**Crystals of space group P3m1 that contain selenium: Young's modulus, lattice parameter a and elastic constant C12**

Listed below are 11 crystals of space group P3m1 that contain selenium together with their Young's modulus, lattice parameter a and elastic constant C12. All values were obtained from MACE-MPA-0+D3(BJ) calculations performed in MACE.

| crystal | Young's modulus (GPa) | a (Å) | C12 (GPa) |
|---|---|---|---|
| Hf5SeS9 | 63 | 3.61 | 30.41 |
| ZrHfSeS3 | 60 | 3.64 | 26.99 |
| MgZn2Se3 | 55 | 4.07 | 48.43 |
| Ga4Se3S | 55 | 3.72 | 29.95 |
| AlGaSeS | 55 | 3.66 | 32.96 |
| Ga8Te2Se3S3 | 49 | 3.77 | 21.66 |
| Mg3ZnSe4 | 49 | 4.15 | 44.04 |
| TiSn3Se5S3 | 47 | 3.69 | 37.67 |
| Sn2Se3S | 45 | 3.77 | 33.33 |
| Mg2Cd4Te3Se3 | 33 | 4.46 | 36.08 |
| Hg3SeS2 | 31 | 4.25 | 42.06 |

A larger lattice parameter a goes, for most of the crystals, with a lower Young's modulus. MgZn2Se3 and TiSn3Se5S3 run against the tendency: with a lattice parameter a of 4.07 Å against 3.69 Å, MgZn2Se3 has the larger lattice parameter a, whereas its Young's modulus, 55 GPa against 47 GPa, is higher. A second departure from the tendency appears in the comparison of Mg3ZnSe4 with Sn2Se3S. Here Mg3ZnSe4 has the larger lattice parameter a (4.15 Å versus 3.77 Å), whereas its Young's modulus, 49 GPa, is higher than the 45 GPa computed for Sn2Se3S. Values of the lattice parameter a lie between 3.61 Å, for Hf5SeS9, and 4.46 Å, for Mg2Cd4Te3Se3.